**Calculated minimum direct gaps of crystals that contain carbon**

The table lists the minimum direct gaps of 9 crystals that contain carbon, calculated with DD-r2SCANH in VASP. These calculations use structures previously relaxed with HSE06+D3. Unlike the other columns, the mean atomic mass comes from the formula alone.

| crystal | structure | mean atomic mass (u) | minimum direct gap (eV) |
|---|---|---|---|
| Te2C | Pa-3 | 89.1 | 2.8 |
| TeH5C5N3 | P-1 | 16.8 | 2.9 |
| Te2C | P4_2/mnm | 89.1 | 3.0 |
| H4C9N2O | C2/m | 9.8 | 4.0 |
| Se2C | P4_2/mnm | 56.7 | 4.6 |
| H4SeCN2 | P2_12_12 | 15.4 | 5.8 |
| H5C5N3O | P-1 | 8.8 | 5.9 |
| CO2 | P4_2/mnm | 14.7 | 12.4 |
| CO2 | Cmce | 14.7 | 12.5 |

As a rule, where the minimum direct gap is larger, the mean atomic mass is lower. Compare H4SeCN2 with H4C9N2O: minimum direct gap 5.8 eV against 4.0 eV, mean atomic mass 15.4 u against 9.8 u. The minimum direct gap of H4SeCN2 is larger, and still its mean atomic mass is higher. The mean minimum direct gap is 8.7 eV among the 4 crystals that contain oxygen and 3.8 eV among the rest.